# Point defects in crystals that contain cobalt and their computed density of states near the Fermi level and maximum atomic spin moment

I calculated the density of states near the Fermi level and maximum atomic spin moment of 19 point defects in crystals that contain cobalt with PBEsol, using VASP, and put the results in the table below. I took the crystal structures from an earlier relaxation with PBE and did not relax them again.

| crystal | crystal structure | defect | DOS within 0.4 eV of the Fermi level (states/eV per atom) | max. spin moment of an atom (μB) |
|---|---|---|---|---|
| CoNiSi4 | R-3m | Co-on-Si antisite (next to 4 Ni), cell of 48 atoms | 0.32 | 1.16 |
| Co2NiSi6 | P-3m1 | 25% Mn | 0.33 | 1.35 |
| Mn2CoCuSb2 | R3m | Mn vacancy (4-fold site), cell of 23 atoms | 0.45 | 3.63 |
| Al2CoRu | Heusler | Mo-doped, cell of 32 atoms | 0.53 | 1.02 |
| Al3FeCo4 | Im-3m | Co-on-Al antisite, cell of 32 atoms | 0.61 | 2.69 |
| MnGaCo2 | Heusler | Ga-on-Co antisite, cell of 32 atoms | 0.63 | 2.77 |
| CaCo2As2 | I4/mmm | 10% Ge | 0.67 | 0.64 |
| VFeCoSi | F-43m | Co-on-V antisite, cell of 32 atoms | 0.76 | 1.23 |
| Fe2CoPd | P4/mmm | 25% Cu | 0.84 | 2.83 |
| Fe3Co5Pt2 | P4/mmm | 16.7% Ga | 0.92 | 2.75 |
| Fe3Co4Ni5 | Pmmm | 20% Ga | 0.95 | 2.68 |
| Fe6Co5Ni | Pmmm | 20% Zn | 0.97 | 2.75 |
| Mn3Co3Pt2 | P4mm | 25% Au | 1.08 | 3.54 |
| Mn3Co3Sn2 | Amm2 | 16.7% Ti | 1.08 | 2.76 |
| Mn2FeCo3Ni6 | Pmm2 | 16.7% Li | 1.11 | 3.16 |
| CoIrRu2 | P3m1 | 16.7% Au | 1.12 | 1.73 |
| Zr2FeCo3 | R-3m | 12.5% Na | 1.15 | 2.08 |
| CoRh | WC type | 12.5% Pd | 1.25 | 1.97 |
| ScTiCo4 | F-43m | Co vacancy, cell of 23 atoms | 1.30 | 0.96 |

I can't see any clear relation between the maximum atomic spin moment and the density of states near the Fermi level in this table. The mean density of states near the Fermi level is 0.47 states/eV per atom among the 3 crystals that contain silicon, against 0.92 states/eV per atom among those that don't.